Listed: band gap and elastic constant C11 of 20 crystals that contain gallium. All values were calculated with PBEsol in the unnamed plane-wave code.

| crystal | structure | band gap (eV) | C11 (GPa) |
|---|---|---|---|
| GaIn3Sb2P2 | R3m | 0.000 | 95 |
| Ga2GeS | I-42d | 0.683 | 91 |
| Ga2CS | P6_3/mmc | 0.000 | 239 |
| Ga2InBi2P | P3m1 | 0.000 | 69 |
| Al4GaB7N12 | P3m1 | 2.737 | 496 |
| AlGaCu2O4 | P-3m1 | 1.367 | 268 |
| YGaIn2O6 | P-6m2 | 1.425 | 228 |
| VGaC2 | P3m1 | 0.000 | 286 |
| Rb4TaGaF12 | P-3m1 | 4.279 | 40 |
| GaCuC2O6 | R-3 | 0.664 | 232 |
| KNaGa2Te4 | I422 | 0.332 | 35 |
| ScGaO3 | P6_3cm | 3.281 | 279 |
| Ga2HgTe4 | I-42m | 0.343 | 53 |
| Ti2GaN | R3m | 0.000 | 328 |
| Al2Ga3BN6 | P3m1 | 2.744 | 418 |
| Ti12GaIn2Sn | P-6m2 | 0.000 | 184 |
| Ba2TaGaO6 | Fm-3m | 3.989 | 258 |
| AgGaS2 | P3m1 | 0.707 | 117 |
| Ga3CuP2Te2 | P-4m2 | 0.281 | 124 |
| MnGaNi2 | Heusler | 0.000 | 189 |

Of all entries, the elastic constant C11 is highest for Al4GaB7N12, at 496 GPa, and lowest for KNaGa2Te4, at 35 GPa. No tendency linking the elastic constant C11 to the band gap can be made out from these values.

With PBEsol, calculated band gaps usually come out smaller than measured values. Calculations of this kind do not show whether all of these crystals can be made. Some of them exist only on paper.